In the table below are the mean nearest-neighbour distance, band gap and density of 9 elemental crystals. These values were not taken from elsewhere but calculated by us with HSE06+D3 in VASP.

```
crystal       mean nearest-neighbour distance (Å)  band gap (eV)  density (g/cm³)
Se (R-3)                                    2.344            2.4              4.4
Kr (bcc)                                    4.158            8.6              2.5
Kr (hcp)                                    4.283            8.6              2.5
S (R-3)                                     2.044            3.4              2.0
O (P4_2/mnm)                                1.209            4.1              1.4
N (P4_2/mnm)                                1.102            9.1              1.1
N (P-1)                                     1.102            9.1              1.1
N (Immm)                                    1.102            9.6              1.1
N (Pa-3)                                    1.102            9.6              1.1
```

In most cases, the crystals whose mean nearest-neighbour distance is larger are also those whose density is higher. This tendency does not hold everywhere. Kr (hcp) has a larger mean nearest-neighbour distance than Se (4.283 Å against 2.344 Å), yet its density of 2.5 g/cm³ is lower than the 4.4 g/cm³ of Se.